The maximum shift of a host atom and defect formation energy of point defects in crystals that contain titanium

For 10 point defects in crystals that contain titanium, the maximum shift of a host atom and defect formation energy were calculated with PBEsol using Quantum ESPRESSO, and the results are collected in the following table.

| crystal | crystal structure | defect | max. shift of a host atom (Å) | defect formation energy (eV) |
|---|---|---|---|---|
| Hf3TiC2N2 | R3m | N-on-C antisite (next to 3 Hf and 3 Ti), cell of 32 atoms | 0.025 | −1.9 |
| TiMoN2 | P-3m1 | Ti-on-Mo antisite, cell of 36 atoms | 0.032 | −1.7 |
| TiPd3 | Cu3Au type | Pd vacancy, cell of 31 atoms | 0.050 | 1.5 |
| TiSi | Cmmm | Si vacancy, +0.8% biaxial strain in the (010) plane, cell of 31 atoms | 0.059 | 2.3 |
| Ti3InN4 | Pm-3m | Ti-on-In antisite, cell of 32 atoms | 0.086 | −6.4 |
| ZrHf2TiSi4 | Pm | Hf vacancy (site 1 of 2), cell of 31 atoms | 0.102 | 3.9 |
| Zr2Ti2CN3 | R3m | N vacancy (next to 6 Ti), cell of 31 atoms | 0.103 | 2.7 |
| HfTiO4 | I-4m2 | Hf-on-Ti antisite, cell of 30 atoms | 0.109 | −1.4 |
| Ba2HfTiO6 | Amm2 | Ba interstitial, cell of 31 atoms | 0.736 | 9.8 |
| TiN | rock salt | C interstitial, cell of 33 atoms | 1.286 | 5.8 |

The defect formation energy ranges from −6.4 eV for the Ti-on-In antisite in Ti3InN4 to 9.8 eV for the Ba interstitial in Ba2HfTiO6. Sorting the crystals by defect formation energy reveals a general tendency for the maximum shift of a host atom to be larger where the defect formation energy is higher. Comparing the Ti-on-Mo antisite in TiMoN2 with the Ti-on-In antisite in Ti3InN4 shows a departure from the tendency: the Ti-on-Mo antisite in TiMoN2 has the higher defect formation energy (−1.7 eV versus −6.4 eV) but the smaller maximum shift of a host atom (0.032 Å versus 0.086 Å). The energies listed are for neutral defects, where atoms are exchanged with the pure elements.